In the table, calculated values of the lattice parameter a, density and minimum direct gap are given for 9 crystals with the rock-salt structure. The calculations were performed with the unnamed code at the HSE06 level. The mean atomic mass was determined from the formula of each crystal, not from the calculations.

| crystal | a (Å) | density (g/cm³) | minimum direct gap (eV) | mean atomic mass (u) |
|---|---|---|---|---|
| PbTe | 6.52 | 8.0 | 1.2 | 167.4 |
| PbSe | 6.17 | 8.1 | 0.8 | 143.1 |
| PbS | 5.97 | 7.5 | 0.9 | 119.6 |
| PbO | 5.20 | 10.5 | 0.2 | 111.6 |
| CdO | 4.71 | 8.2 | 2.3 | 64.2 |
| SrO | 5.15 | 5.0 | 4.9 | 51.8 |
| YN | 4.88 | 5.9 | 1.5 | 51.5 |
| GaN | 4.21 | 7.5 | 4.2 | 41.9 |
| BeO | 3.61 | 3.5 | 10.8 | 12.5 |

Where the mean atomic mass is higher, the minimum direct gap is mostly smaller. Not every pair fits. For PbTe the mean atomic mass is 167.4 u and the minimum direct gap is 1.2 eV. For PbO they are 111.6 u and 0.2 eV. The minimum direct gap of PbTe is larger, although its mean atomic mass is higher. A mean minimum direct gap of 0.8 eV is obtained for the 4 crystals that contain lead, compared with 4.7 eV for the rest. Descending one group in the series PbO 0.2 eV, PbS 0.9 eV, PbSe 0.8 eV, PbTe 1.2 eV, with all other elements unchanged, the minimum direct gap is not altered in a consistent direction.